Sheets that contain tin: electron affinity, ionisation energy and band gap

The following table gives the electron affinity, ionisation energy and band gap for 7 sheets that contain tin. Every entry is the result of a PBE+D3(BJ) calculation performed with Quantum ESPRESSO 7.5.

```
crystal                            form  electron affinity (eV)  ionisation energy (eV)  band gap (eV)
BaSnF4                     single layer                    1.41                    5.57            4.2
Mg2SnBr6                   single layer                    3.41                    6.31            2.9
SnPbI4                     single layer                    3.75                    5.94            2.2
Sn3Se2S4                       2 layers                    5.27                    6.10            0.8
SnSe2     parallel, Se over a deeper Se                    5.33                    5.95            0.6
SiSn3S8                    single layer                    5.37                    6.58            1.2
SnO2                           3 layers                    6.16                    8.23            2.1
```

Of the crystals in the table, BaSnF4 has the largest band gap, 4.2 eV, and SnSe2 the smallest, 0.6 eV. I find that band gap and electron affinity tend to move in opposite directions: where the band gap is larger, the electron affinity is usually smaller. A counterexample: SnO2 (band gap 2.1 eV, electron affinity 6.16 eV) and Sn3Se2S4 (band gap 0.8 eV, electron affinity 5.27 eV). The band gap of SnO2 is larger, yet its electron affinity is larger.